Below are the work function and mean nearest-neighbour distance of 12 films that contain aluminium, each calculated with r2SCAN using GPAW.

| crystal | crystal structure | film | work function (eV) | mean nearest-neighbour distance (Å) |
|---|---|---|---|---|
| AlInAs2(10-10) | P-3m1 | 13.3 Å | 5.266 | 2.611 |
| Ti2AlCu(110) | Pmmm | 4.6 Å | 4.596 | 2.578 |
| Al4CuRu(11-20) | R-3m | 8.1 Å | 4.455 | 2.457 |
| AlMoB(001) | Cmcm | 7.7 Å | 4.400 | 2.146 |
| TiAl(101) | P4/mmm | 9.2 Å | 4.365 | 2.773 |
| TaNb2Al9(001) | Immm | 17.2 Å | 4.357 | 2.699 |
| Al2Pd(311) | antifluorite | 3.6 Å | 4.229 | 2.433 |
| Al2Au(111) | antifluorite | 10.4 Å | 4.215 | 2.571 |
| Ti2Al3B10(10-11) | – | 10 Å, Ti at the surface | 4.207 | 1.900 |
| Al5Ni(001) | P2/m | 6.5 Å | 4.128 | 2.650 |
| Zr3Al(0001) | P6_3/mmc | 10.0 Å | 4.042 | 2.982 |
| AlCuRu(110) | half-Heusler | 9.9 Å | 3.758 | 2.447 |

In this table, the mean nearest-neighbour distance and the work function show no clear relation. Of all entries, AlInAs2(10-10) shows the largest work function, 5.266 eV. At the other end is AlCuRu(110), with 3.758 eV. The mean nearest-neighbour distance hardly differs between AlInAs2(10-10) (2.611 Å) and Al5Ni(001) (2.650 Å), while the work function does, at 5.266 eV against 4.128 eV.